The table lists elastic constant C11 and density for 15 crystals that contain tin. All values were calculated with PET-OMat-S in UPET 0.3.1.

| crystal | C11 (GPa) | density (g/cm³) |
|---|---|---|
| CdNiSn2 (P-3m1) | 104 | 7.73 |
| Ge3Sn3C2 (R3m) | 110 | 6.07 |
| Co3Au3Sn2 (P-6m2) | 116 | 12.72 |
| Ni4CuAuSn2 (R-3m) | 228 | 10.80 |
| GeSnTeSe (R3m) | 65 | 5.80 |
| Co5AuSn6 (P-3m1) | 121 | 9.14 |
| NiCuAg4Sn2 (P-4m2) | 120 | 9.41 |
| La2Sn (P6_3/mmc) | 72 | 6.84 |
| Si4Ge3Sn5 (P3m1) | 91 | 4.63 |
| Au3Pd3Sn2 (R3m) | 154 | 13.19 |
| La2Zn6Sn3 (P-62m) | 101 | 6.90 |
| ZrHfNi2Sn2 (R3m) | 216 | 9.05 |
| Li4NiHg2Sn (R3m) | 90 | 7.48 |
| Au3Sn (I4/mmm) | 105 | 15.04 |
| Ge2SnPb (P3m1) | 75 | 6.17 |

Ni4CuAuSn2 and GeSnTeSe mark the two ends of the range in elastic constant C11, with 228 GPa and 65 GPa. As a rule, the entries with a higher elastic constant C11 are also those with a higher density. ZrHfNi2Sn2 and Au3Sn go against this: ZrHfNi2Sn2 has the higher elastic constant C11 of the two (216 GPa against 105 GPa), yet its density is lower, 9.05 g/cm³ against 15.04 g/cm³. Averaged over the 5 crystals that contain nickel, the elastic constant C11 is 152 GPa. The remaining crystals average 101 GPa. Close in elastic constant C11, at 104 GPa and 105 GPa, the crystals CdNiSn2 and Au3Sn are far apart in density, at 7.73 g/cm³ and 15.04 g/cm³.